For 11 crystals that contain carbon we calculated the mean nearest-neighbour distance, density and formation energy with MACE-MPA-0 in MACE 0.3.16, and the table collects the results. The column with the mean atomic mass needs no calculation at all. You can read it off the formula.

| crystal | structure | mean nearest-neighbour distance (Å) | mean atomic mass (u) | density (g/cm³) | formation energy (eV/atom) |
|---|---|---|---|---|---|
| Si3CO8 | C2/m | 1.652 | 18.7 | 3.82 | -1.8608 |
| Ti2CN | Pmm2 | 2.127 | 30.4 | 5.14 | -1.3677 |
| Hf3C2N | P-3m1 | 2.280 | 95.6 | 12.99 | -1.3465 |
| ZrHfC2 | P4/nmm | 2.328 | 73.4 | 9.45 | -0.9487 |
| Nb4AlC3 | P6_3/mmc | 2.292 | 54.3 | 6.89 | -0.5834 |
| LuNi2B2C | I4/mmm | 1.841 | 54.3 | 8.58 | -0.5412 |
| Nb4C3 | R3m | 2.202 | 58.2 | 7.71 | -0.5343 |
| NbWCN | R3m | 2.171 | 75.7 | 11.65 | -0.4407 |
| TiWC | R3m | 2.100 | 81.2 | 10.66 | -0.4213 |
| Ca2Hg2TeC | P-6 | 2.828 | 103.5 | 7.13 | -0.0271 |
| GeC7 | P-43m | 1.645 | 19.6 | 4.59 | 0.7422 |

If you scan the mean nearest-neighbour distance column, the top value belongs to Ca2Hg2TeC with 2.828 Å and the bottom value to GeC7 with 1.645 Å. If you sort by mean atomic mass, the mean nearest-neighbour distance tends to climb along with it. It is a tendency, not a strict rule. One pair that breaks the pattern is TiWC and Nb4AlC3. The mean atomic mass of TiWC is 81.2 u and that of Nb4AlC3 is 54.3 u, yet the mean nearest-neighbour distance of TiWC, 2.100 Å, is smaller than the 2.292 Å of Nb4AlC3.